**Table of lattice parameter a, lattice thermal conductivity at 300 K, band gap and maximum zone-centre phonon frequency without LO shift for crystals with the rock-salt structure**

For 7 crystals with the rock-salt structure, lattice parameter a, lattice thermal conductivity at 300 K, band gap and maximum zone-centre phonon frequency without LO shift were computed using PBEsol in GPAW 26.7.0, and the results are collected below.

| crystal | a (Å) | lattice thermal conductivity at 300 K (W/(m K)) | band gap (eV) | max. phonon at Γ, no LO shift (cm⁻¹) |
|---|---|---|---|---|
| NaF | 4.63 | 15.5 | 6.188 | 247.7 |
| CaSe | 5.88 | 15.1 | 1.903 | 182.3 |
| MgS | 5.18 | 18.7 | 2.737 | 245.6 |
| CaTe | 6.30 | 10.1 | 1.372 | 162.6 |
| BaSe | 6.57 | 8.2 | 1.778 | 107.9 |
| MgSe | 5.45 | 12.0 | 1.779 | 191.4 |
| SrS | 5.98 | 12.7 | 2.330 | 185.3 |

The lattice thermal conductivity at 300 K mostly follows the band gap: the larger the one, the higher the other, with some exceptions. Compare NaF with MgS. The band gap of NaF is 6.188 eV, that of MgS 2.737 eV, and yet the lattice thermal conductivity at 300 K of NaF (15.5 W/(m K)) is lower than that of MgS (18.7 W/(m K)). Between CaTe (1.372 eV) and NaF (6.188 eV) lies the whole spread of band gap in this table.